# Crystals that contain arsenic: calculated linear thermal expansion coefficient at 300 K, entropy at 298 K and Young's modulus

Listed below are the calculated linear thermal expansion coefficient at 300 K, entropy at 298 K and Young's modulus of 8 crystals that contain arsenic. The calculations were done with LDA in VASP.

```
crystal    structure  linear thermal expansion at 300 K (×10⁻⁶/K)  entropy at 298 K (J/(K·mol of atoms))  Young's modulus (GPa)
B4As3N         P-43m                                          4.2                                  13.10                 358.18
AlAs     zinc blende                                          3.7                                  27.40                 103.60
Sc2AsP        P4/mmm                                          9.5                                  25.55                 160.04
InAs     zinc blende                                          4.6                                  38.60                  71.56
Ca2AsI          R-3m                                         18.2                                  38.50                  59.02
B2AsN          P-4m2                                          4.7                                  10.60                 429.42
GaAs     zinc blende                                          5.8                                  32.51                 113.99
ScAs       rock salt                                         10.2                                  28.60                 150.01
```

The Young's modulus is highest for B2AsN (429.42 GPa) and lowest for Ca2AsI (59.02 GPa). In most cases, a higher entropy at 298 K goes together with a lower Young's modulus. A comparison of InAs with Ca2AsI runs against this tendency: InAs has a higher entropy at 298 K (38.60 J/(K·mol of atoms) against 38.50 J/(K·mol of atoms)), and yet its Young's modulus, 71.56 GPa, is higher than the 59.02 GPa of Ca2AsI. The series AlAs 103.60 GPa, GaAs 113.99 GPa, InAs 71.56 GPa differs in a single element, taken from successive rows of one group, yet the Young's modulus shows no steady trend along it.